Data set on crystals that contain strontium: volume per atom, elastic constant C33, elastic constant C11 and longitudinal speed of sound

The table below lists the volume per atom, elastic constant C33, elastic constant C11 and longitudinal speed of sound of 8 crystals that contain strontium, as calculated with PBEsol in VASP 6.6.1.

| crystal | volume per atom (Å³) | C33 (GPa) | C11 (GPa) | longitudinal speed of sound (km/s) |
|---|---|---|---|---|
| SrHfAl2O6 (P4/mmm) | 9.92 | 383.6 | 377.35 | 7.54 |
| SrCu2Si2 (I4/mmm) | 16.88 | 168.2 | 183.19 | 5.74 |
| SrAl2As2 (P6_3/mmc) | 24.44 | 110.7 | 113.43 | 5.29 |
| SrZn5 (P6/mmm) | 17.80 | 143.4 | 97.03 | 4.22 |
| SrP (P-62m) | 27.52 | 82.4 | 84.45 | 4.92 |
| SrMoS4 (I4_1/a) | 25.11 | 50.2 | 57.23 | 3.89 |
| Sr2Hg (I4/mmm) | 37.00 | 34.1 | 45.56 | 2.71 |
| NaSr2AsI2 (P-6m2) | 34.72 | 52.5 | 45.15 | 3.09 |

In general, the elastic constant C11 is lower where the volume per atom is larger. A counterexample is SrAl2As2, whose volume per atom (24.44 Å³) is larger than that of SrZn5 (17.80 Å³) but whose elastic constant C11 (113.43 GPa) is higher than the value for SrZn5 (97.03 GPa). Of the crystals listed, Sr2Hg has the largest volume per atom, 37.00 Å³, and SrHfAl2O6 has the smallest volume per atom, 9.92 Å³.